### Computed transverse speed of sound, Poisson's ratio and Young's modulus for crystals that contain indium

I calculated the transverse speed of sound, Poisson's ratio and Young's modulus of 12 crystals that contain indium with PBEsol in VASP and list the results in the table below. Unlike the other columns, the mean atomic mass requires no calculation and is derived from the formula alone.

| crystal | structure | transverse speed of sound (km/s) | mean atomic mass (u) | Poisson's ratio | Young's modulus (GPa) |
|---|---|---|---|---|---|
| Sc2AlInN4 | P2/m | 4.860 | 36.0 | 0.25 | 323.2 |
| YScAlInN4 | Cm | 4.482 | 41.5 | 0.24 | 295.7 |
| Al2Ga3InN6 | R3 | 4.250 | 38.5 | 0.27 | 251.6 |
| In2MoO6 | P-31m | 3.761 | 46.8 | 0.30 | 241.0 |
| Na3In2CoO6 | C2/m | 3.364 | 37.8 | 0.26 | 156.7 |
| In3BiO6 | R3 | 2.573 | 64.9 | 0.34 | 140.7 |
| Ga3InSbAs2P | Pmm2 | 2.640 | 78.3 | 0.26 | 92.4 |
| La3InC | Pm-3m | 2.361 | 108.7 | 0.25 | 91.1 |
| AlGaIn2S6 | P-6m2 | 2.685 | 51.9 | 0.34 | 80.5 |
| In4SbP2N | Pmm2 | 2.230 | 82.1 | 0.31 | 73.4 |
| InAlSb2 | I-42d | 2.219 | 96.3 | 0.28 | 63.5 |
| GaInBi2 | P-4m2 | 1.491 | 150.6 | 0.32 | 42.2 |

The Young's modulus ranges from 42.2 GPa for GaInBi2 to 323.2 GPa for Sc2AlInN4. A higher transverse speed of sound mostly goes along with a higher Young's modulus in this set. Compare AlGaIn2S6 and In3BiO6. The transverse speed of sound of AlGaIn2S6 is higher (2.685 km/s against 2.573 km/s), but its Young's modulus is lower (80.5 GPa against 140.7 GPa), contrary to the tendency. Averaged over the 4 crystals that contain nitrogen, the Young's modulus is 236.0 GPa. The remaining crystals average 113.5 GPa.